We calculate densities of states near the Fermi level for 8 crystals that contain zirconium with LDA, using FLEUR, and list them below. The crystal structures come from an earlier relaxation with r2SCAN. Unlike the other values, the mean atomic mass follows directly from the formula.

```
crystal	DOS within 0.2 eV of the Fermi level (states/eV per atom)	mean atomic mass (u)
Zr3Au (Pm-3n)	1.111	117.66
Zr2Sb (I4/mmm)	0.743	101.40
ZrHf3Si3Ge (Pm)	0.276	97.95
ZrHf3Si4 (Pm)	0.246	92.38
ZrSiGe (F222)	0.350	63.98
ZrN (NiAs type)	0.273	52.62
ZrNbC2 (R-3m)	0.302	52.04
Zr4C3N (Pm-3m)	0.210	51.87
```

The density of states near the Fermi level ranges from 0.210 states/eV per atom for Zr4C3N to 1.111 states/eV per atom for Zr3Au. A higher density of states near the Fermi level mostly goes with a higher mean atomic mass. Not every pair follows the rule. The density of states near the Fermi level of ZrNbC2 is higher than that of ZrHf3Si4, 0.302 states/eV per atom against 0.246 states/eV per atom, yet its mean atomic mass, 52.04 u, is lower than that of ZrHf3Si4, 92.38 u. Compare also ZrSiGe with ZrHf3Si3Ge: the higher density of states near the Fermi level belongs to ZrSiGe at 0.350 states/eV per atom, against 0.276 states/eV per atom for ZrHf3Si3Ge, yet ZrSiGe has the lower mean atomic mass, 63.98 u against 97.95 u. Compare ZrHf3Si3Ge and ZrN. Their densities of states near the Fermi level nearly match at 0.276 states/eV per atom and 0.273 states/eV per atom, while their mean atomic masses stand clearly apart at 97.95 u and 52.62 u.